## Crystals of space group Cm that contain phosphorus compared by minimum direct gap, volume per atom and density

For 19 crystals of space group Cm that contain phosphorus we computed the minimum direct gap, volume per atom and density at the r2SCAN level in the unnamed code. The results are given in the following table.

| crystal | minimum direct gap (eV) | volume per atom (Å³) | density (g/cm³) |
|---|---|---|---|
| SnPI | 0.62 | 32.13 | 4.8 |
| In5As2P3 | 0.61 | 26.81 | 5.1 |
| AlIn5As2P4 | 1.09 | 25.63 | 4.7 |
| AlIn2As2P | 1.13 | 25.53 | 4.7 |
| Al2In3SbP4 | 1.23 | 25.20 | 4.2 |
| AlIn3AsP3 | 1.39 | 24.92 | 4.5 |
| Al4SbAs2P | 1.34 | 23.78 | 3.6 |
| AlGaIn2P4 | 1.66 | 22.91 | 4.1 |
| Al5As4P | 2.29 | 22.39 | 3.5 |
| AlGa2In2P5 | 1.84 | 22.37 | 4.1 |
| Ga5As4P | 1.21 | 22.22 | 5.1 |
| Al6SbAsP4 | 1.46 | 22.22 | 3.0 |
| Ga6SbAsP4 | 1.18 | 21.91 | 4.7 |
| Al2AsP | 2.09 | 21.68 | 3.1 |
| Al6GaP7 | 2.23 | 20.52 | 2.6 |
| Ga5BP6 | 1.86 | 18.59 | 4.1 |
| AlGa3P2N2 | 0.83 | 15.30 | 4.4 |
| B4SbAsP2 | 1.22 | 13.69 | 4.6 |
| Al2B3P2N3 | 1.86 | 10.11 | 3.1 |

Looking at the minimum direct gap, Al5As4P comes out on top with 2.29 eV, and In5As2P3 comes last with 0.61 eV. Broadly speaking, the crystals whose minimum direct gap is larger are the ones whose density is lower. The trend does not hold for Ga5As4P and AlGa3P2N2. The minimum direct gap is 1.21 eV for Ga5As4P and 0.83 eV for AlGa3P2N2, while the density is 5.1 g/cm³ for Ga5As4P, which is higher than the 4.4 g/cm³ of AlGa3P2N2. The 13 crystals that contain aluminium have a mean minimum direct gap of 1.57 eV, compared with 1.12 eV for the others.